Calculated values of change in volume per atom and distance to the site's neighbours for 15 niobium-doped crystals that contain oxygen follow. Method: SevenNet-0, program: SevenNet 0.13.0.

| crystal | crystal structure | defect | change in volume (%) | mean distance to neighbours (Å) |
|---|---|---|---|---|
| ZnO | wurtzite | Nb-doped, cell of 36 atoms | 2.2 | 2.09 |
| Sr2TiSnO6 | I4/m | Nb-doped, cell of 40 atoms | 1.8 | 2.01 |
| Ba2TiRuO6 | P4/mmm | Nb-doped, cell of 40 atoms | 1.3 | 2.02 |
| Ba4Ti2PtO10 | Cmce | Nb-doped, cell of 34 atoms | 1.0 | 2.00 |
| WMoO6 | P4mm | Nb-doped, cell of 32 atoms | 0.9 | 1.95 |
| ZrHf2TiO8 | I-4 | Nb-doped, cell of 24 atoms | 0.5 | 2.18 |
| HfTiPb2O6 | Pmm2 | Nb-doped, cell of 40 atoms | 0.3 | 2.00 |
| SrTa2O6 | P4/mmm | Nb-doped, cell of 36 atoms | 0.2 | 2.02 |
| LiTaO3 | R3c | Nb-doped, cell of 40 atoms | 0.2 | 2.03 |
| ScTaO4 | P2/c | Nb-doped, cell of 24 atoms | 0.2 | 2.04 |
| YScTa2O8 | P2 | Nb-doped, cell of 24 atoms | 0.1 | 2.04 |
| HfO2 | I4_1/amd | Nb-doped, cell of 30 atoms | -0.1 | 2.06 |
| ZrHfSi2O8 | I-4m2 | Nb-doped, cell of 48 atoms | -0.1 | 2.17 |
| Zr3HfO8 | I-42m | Nb-doped, cell of 24 atoms | -0.8 | 1.98 |
| ZrO2 | P4_2/nmc | Nb-doped, cell of 24 atoms | -0.9 | 1.98 |

The distance to the site's neighbours is largest for Nb-doped ZrHf2TiO8 at 2.18 Å and smallest for Nb-doped WMoO6 at 1.95 Å. The change in volume per atom and the distance to the site's neighbours do not follow each other in any clear way here. Mean distance to the site's neighbours: 2.08 Å for the 5 entries that contain hafnium, 2.02 Å for the rest.